# Values of densities of states near the Fermi level across crystals that contain germanium

For 12 crystals that contain germanium, the densities of states near the Fermi level were calculated with WC using FLEUR and are given below. All structures had been relaxed with r2SCAN prior to these calculations. Mean atomic masses follow from the composition and are not outputs of the calculations.

\begin{tabular}{lrrr}
\hline
crystal & structure & mean atomic mass (u) & DOS within 0.2 eV of the Fermi level (states/eV per atom) \\
\hline
WMoSi3Ge & Cm & 72.78 & 0.10 \\
GeSn & Pmna & 95.67 & 0.11 \\
Ni2SiGe & Pmc2\_1 & 54.53 & 0.30 \\
Pd4SiGe & P4/mmm & 87.73 & 0.32 \\
TaGe2 & P6\_222 & 108.74 & 0.36 \\
CoNiPt2Ge4 & Pm & 99.79 & 0.38 \\
Ta3Si2Ge4 & C2 & 98.84 & 0.39 \\
Ti3TaSi3Ge & Pm & 60.18 & 0.48 \\
IrGe & Pnma & 132.43 & 0.54 \\
Ti3MoSi3Ge & Pmm2 & 49.55 & 0.59 \\
Cr3Ge & P6\_3/mmc & 57.15 & 0.95 \\
YbNi2Ge2 & I4/mmm & 87.14 & 1.52 \\
\hline
\end{tabular}

The mean atomic mass varies without a discernible dependence on the density of states near the Fermi level. Among these crystals, the density of states near the Fermi level of YbNi2Ge2 is highest, at 1.52 states/eV per atom. That of WMoSi3Ge is lowest, at 0.10 states/eV per atom. The calculations leave open whether every crystal listed can be made. A number of them have not been realised outside computation.